Listed below are the density of states near the Fermi level and defect formation energy of 10 point defects in crystals that contain thorium. The numbers come from calculations with r2SCAN as the method and VASP as the code.

| crystal | crystal structure | defect | DOS within 0.4 eV of the Fermi level (states/eV per atom) | defect formation energy (eV) |
|---|---|---|---|---|
| ThRu2Ge2 | I4/mmm | Ru-on-Th antisite, cell of 25 atoms | 0.468 | 5.12 |
| ThSbTe | P4/nmm | Te-on-Th antisite, cell of 24 atoms | 0.400 | 3.82 |
| ThCu2 | P6/mmm | Th vacancy, cell of 35 atoms | 0.674 | 2.97 |
| ThAl2Au2 | P4/nmm | Au vacancy (4-fold site), cell of 29 atoms | 0.437 | 2.05 |
| ThAl2 | P6/mmm | Al vacancy, cell of 35 atoms | 0.377 | 2.03 |
| Th3Y | Cu3Au type | Th vacancy, cell of 31 atoms | 1.497 | 1.95 |
| ThIr2Si2 | P4/nmm | B interstitial, cell of 31 atoms | 0.372 | 1.77 |
| ThRhSi3 | I4mm | Si vacancy (5-fold site), cell of 24 atoms | 0.390 | 1.65 |
| Th3Au4 | R-3 | Au interstitial, cell of 29 atoms | 0.763 | 0.94 |
| ThCu2H2 | P6/mmm | Cu vacancy, cell of 29 atoms | 0.412 | 0.58 |

Between the density of states near the Fermi level and the defect formation energy, no consistent trend can be seen here. The defect formation energy spans from 0.58 eV for the Cu vacancy in ThCu2H2 to 5.12 eV for the Ru-on-Th antisite in ThRu2Ge2. In these calculations the defects carry no charge. The energies assume that atoms are exchanged with the pure elements.